Crystals that contain niobium: mean nearest-neighbour distance and formation energy

Table contents: mean nearest-neighbour distance and formation energy of 9 crystals that contain niobium, from MACE-MPA-0 calculations performed with MACE 0.3.16.

| crystal | structure | mean nearest-neighbour distance (Å) | formation energy (eV/atom) |
|---|---|---|---|
| NbRe | Cmme | 2.713 | -0.007 |
| TaNbCN | Pm | 2.239 | -0.649 |
| TiNbMo2 | P2/m | 2.727 | -0.088 |
| Ta3Nb3Ga4 | Amm2 | 2.575 | -0.290 |
| Nb2O5 | C2/m | 1.882 | -2.741 |
| Ta2NbVC3 | R3m | 2.164 | -0.578 |
| Hf4NbN5 | I4/mmm | 2.226 | -1.661 |
| Rb3NbO8 | I-42m | 1.891 | -1.538 |
| NbNi3 | Pmmn | 2.535 | -0.298 |

A larger mean nearest-neighbour distance is mostly accompanied by a higher formation energy. TaNbCN deviates from this trend: its mean nearest-neighbour distance (2.239 Å) exceeds that of Ta2NbVC3 (2.164 Å), yet its formation energy (-0.649 eV/atom) is lower than that of Ta2NbVC3 (-0.578 eV/atom). The formation energy of NbRe, -0.007 eV/atom, is the maximum of the set. The minimum, -2.741 eV/atom, belongs to Nb2O5.